# Comparing change in volume per atom and distance to the site's neighbours across point defects in crystals that contain arsenic

This table covers 12 point defects in crystals that contain arsenic. For each one it gives the change in volume per atom and distance to the site's neighbours. We calculated these with PBEsol, using GPAW 26.7.0.

\begin{tabular}{lrrrr}
\hline
crystal & crystal structure & defect & change in volume (\%) & mean distance to neighbours (Å) \\
\hline
Sc2ZrAs2Se2 & Pmmm & 25\% Sn, +4.5\% biaxial strain in the (010) plane & 0.605 & 2.90 \\
AlAs & zinc blende & 25\% Sn & 6.856 & 2.67 \\
Li7VAs4 & C2/c & Si-doped, cell of 24 atoms & 0.580 & 2.63 \\
SrPd2As2 & I4/mmm & 25\% Ag & 2.129 & 2.62 \\
TaNb3AsP3 & C2 & 16.7\% Se & 1.240 & 2.61 \\
Cd2AsCl & R3m & 12.5\% S, +2.4\% biaxial strain in the (0001) plane & -0.655 & 2.60 \\
Ta3Nb2VAs3P3 & C2 & 11.1\% Ge & 0.069 & 2.59 \\
GaInSbAs & Pm & 25\% S & -2.132 & 2.54 \\
Al2AsP & R3m & S-doped, +1.2\% biaxial strain in the (0001) plane, cell of 28 atoms & -0.872 & 2.45 \\
AlGa3In2As6 & P3m1 & 16.7\% Si & -0.258 & 2.43 \\
Ga3AlAs4 & Amm2 & 4.17\% Ge & 0.037 & 2.43 \\
AlGa5As6 & P3m1 & Fe-doped, cell of 36 atoms & -0.516 & 2.38 \\
\hline
\end{tabular}

The change in volume per atom is largest for AlAs with 25% Sn, at 6.856 %. It is smallest for GaInSbAs with 25% S, at −2.132 %. There is a trend in the table. Crystals with a larger change in volume per atom tend to have a larger distance to the site's neighbours. Compare Ga3AlAs4 with 4.17% Ge with Cd2AsCl with 12.5% S. The change in volume per atom is larger for Ga3AlAs4 with 4.17% Ge (0.037 %) than for Cd2AsCl with 12.5% S (−0.655 %). But the distance to the site's neighbours of Ga3AlAs4 with 4.17% Ge (2.43 Å) is smaller than that of Cd2AsCl with 12.5% S (2.60 Å). We split the table into two groups. The 4 crystals that contain gallium have a mean change in volume per atom of −0.717 %. The others average 1.244 %.